All entries in the table below, the elastic constant C11 and mean nearest-neighbour distance of 8 crystals of three elements, are results of calculations with PBE performed in VASP.

| crystal | structure | C11 (GPa) | mean nearest-neighbour distance (Å) |
|---|---|---|---|
| Cs3BrCl2 | P-6m2 | 15.9 | 3.5731 |
| CdHg2Se3 | P3m1 | 67.3 | 2.7028 |
| GaInSb2 | P3m1 | 70.5 | 2.7447 |
| La3AlB | Pm-3m | 81.7 | 2.8651 |
| TaCdSe2 | P-6m2 | 107.0 | 2.7107 |
| KBiO3 | R-3 | 118.2 | 2.2511 |
| NbAsO5 | P4/nmm | 227.0 | 1.7240 |
| YPO4 | I4_1/amd | 237.9 | 1.6840 |

Of the crystals in the table, Cs3BrCl2 has the largest mean nearest-neighbour distance, at 3.5731 Å, and YPO4 the smallest, at 1.6840 Å. The mean nearest-neighbour distance and the elastic constant C11 broadly run against each other: where the mean nearest-neighbour distance is larger, the elastic constant C11 is usually lower. A counterexample is provided by La3AlB and CdHg2Se3. With a mean nearest-neighbour distance of 2.8651 Å, La3AlB lies above CdHg2Se3 at 2.7028 Å, but its elastic constant C11, at 81.7 GPa, is higher than the 67.3 GPa found for CdHg2Se3.